Computed shear modulus and Debye temperature of crystals of space group C2 that contain tellurium

The table lists the shear modulus and Debye temperature of 10 crystals of space group C2 that contain tellurium, which we calculate with PET-MAD-S 1.6 in UPET.

\begin{tabular}{lrr}
\hline
crystal & shear modulus (GPa) & elastic Debye temperature (K) \\
\hline
ZnAlInTe2S2 & 21 & 236.46 \\
Zn2Ga3InTe8 & 21 & 202.02 \\
Zn2GaIn3Te8 & 18 & 184.94 \\
MgAlInTe2S2 & 17 & 225.06 \\
Cu3AgHg2Sn2Te8 & 16 & 168.25 \\
Cd6TeS5 & 15 & 194.09 \\
Cd4Hg2Te4SeS & 13 & 151.13 \\
Cd2Hg3Te4Se & 12 & 139.06 \\
In2Ag2TeS3 & 12 & 173.75 \\
Mg4CdHg5Te10 & 11 & 137.86 \\
\hline
\end{tabular}

A higher Debye temperature tends to go with a higher shear modulus in this set. In2Ag2TeS3 and Cd4Hg2Te4SeS run against this tendency: In2Ag2TeS3 has the higher Debye temperature of the two (173.75 K against 151.13 K), yet its shear modulus, 12 GPa, is lower than that of Cd4Hg2Te4SeS, 13 GPa. For the 3 crystals that contain zinc, the mean shear modulus is 20 GPa, while the remaining crystals average 14 GPa.